The density and mean nearest-neighbour distance listed here for 8 crystals of four elements are calculated values. We obtained them with PBEsol in Quantum ESPRESSO 7.5. Keep in mind that the mean atomic mass is fixed by the formula alone and is not a calculated result.

| crystal | density (g/cm³) | mean atomic mass (u) | mean nearest-neighbour distance (Å) |
|---|---|---|---|
| Na2TaNbO6 (P4/m) | 5.805 | 42 | 2.08 |
| ZrTiPb2O6 (Pmm2) | 7.940 | 65 | 2.03 |
| LiLaV2O7 (I-4m2) | 4.668 | 33 | 1.90 |
| ZrAgTeSe (R3m) | 7.377 | 101 | 2.80 |
| ZrHfTaN3 (P-3m1) | 12.211 | 82 | 2.22 |
| MgCdSeS (R3m) | 4.058 | 62 | 2.52 |
| CoNi6PtSi8 (Pm) | 7.102 | 52 | 2.28 |
| Li2Al2SiGe (P-4m2) | 2.693 | 28 | 2.56 |

As a rule, the density is higher where the mean atomic mass is higher. This is a tendency, not a strict law. Compare MgCdSeS with Na2TaNbO6. Although MgCdSeS has the higher mean atomic mass (62 u, against 42 u), its density of 4.058 g/cm³ is lower than the 5.805 g/cm³ of Na2TaNbO6. The lower density of MgCdSeS comes from the space its atoms occupy. Its volume per atom is 25.3 Å³, while for Na2TaNbO6 it is 11.9 Å³, and this outweighs the heavier atoms of MgCdSeS. If you separate the 3 crystals that contain zirconium from the others, their mean density is 9.176 g/cm³, against 4.865 g/cm³ for the remainder. The highest density here is that of ZrHfTaN3, 12.211 g/cm³, and the lowest is that of Li2Al2SiGe, 2.693 g/cm³.